The table lists 12 selenium-doped crystals that contain arsenic with their distance to the site's neighbours and substitution energy. All values were calculated with SevenNet-0 in SevenNet.

| crystal | crystal structure | defect | mean distance to neighbours (Å) | substitution energy (eV) |
|---|---|---|---|---|
| GaAlAs2 | P-4m2 | Se-doped, cell of 32 atoms | 2.5332 | -0.4 |
| Sc3B5As8 | Pm | Se-doped, cell of 32 atoms | 2.3273 | -0.7 |
| Al4SbAs2P | P-42m | Se-doped, cell of 64 atoms | 2.5216 | -0.2 |
| Al4SbAsP2 | Pm | Se-doped, cell of 32 atoms | 2.5050 | -0.5 |
| Ga3SbAsP | P3m1 | Se-doped, cell of 24 atoms | 2.5495 | -1.1 |
| Al2AsP | Pm | Se-doped, cell of 24 atoms | 2.5025 | -0.5 |
| In3SbAsN | P3m1 | Se-doped, cell of 24 atoms | 2.7243 | -0.8 |
| Ga2AsP | C2 | Se-doped, cell of 36 atoms | 2.5360 | -0.3 |
| Al3AsP2 | Cm | Se-doped, cell of 24 atoms | 2.5045 | -0.6 |
| Al4SbAs3 | Pmm2 | Se-doped, cell of 32 atoms | 2.5186 | -1.0 |
| Al5GaAs3P3 | Cm | Se-doped, cell of 24 atoms | 2.5298 | -0.4 |
| GaInSbAs | R3m | Se-doped, cell of 28 atoms | 2.7280 | -0.4 |

The distance to the site's neighbours is largest for Se-doped GaInSbAs (2.7280 Å) and smallest for Se-doped Sc3B5As8 (2.3273 Å). For these crystals, the distance to the site's neighbours and the substitution energy do not seem to be related. The distance to the site's neighbours averages 2.5912 Å over the 6 crystals that contain antimony. Over the other crystals it averages 2.4889 Å. Se-doped Al4SbAs2P and Se-doped Al4SbAs3 are close in distance to the site's neighbours, with 2.5216 Å and 2.5186 Å. In substitution energy they are far apart, at -0.2 eV and -1.0 eV. All defects here carry no charge. The energies assume that atoms are exchanged with the pure elements.